Using r2SCAN in the unnamed code, the volume per atom and minimum direct gap were calculated for 8 crystals of space group P-43m, and the results are tabulated below.

```
crystal,volume per atom (Å³),minimum direct gap (eV)
Lu3YNi4Sb4,20.36,0.327
Y3GaN4,16.38,0.765
Li3VTe4,35.63,1.344
Zn4SeS3,20.32,2.401
Y4Sb2Te3,41.13,0.161
Y4Sb2Se3,36.42,0.210
ScAl3N4,11.38,4.205
Be4SeS3,15.09,3.116
```

On the whole, the minimum direct gap falls as the volume per atom rises. For Li3VTe4 and Lu3YNi4Sb4 the order is different: Li3VTe4 has the larger volume per atom (35.63 Å³ versus 20.36 Å³), while its minimum direct gap (1.344 eV) is larger than that of Lu3YNi4Sb4 (0.327 eV). Lu3YNi4Sb4 (20.36 Å³) and Zn4SeS3 (20.32 Å³) differ little in volume per atom. Their minimum direct gap, however, is 0.327 eV and 2.401 eV respectively. Y4Sb2Te3 has the largest volume per atom (41.13 Å³), while ScAl3N4 has the smallest volume per atom (11.38 Å³).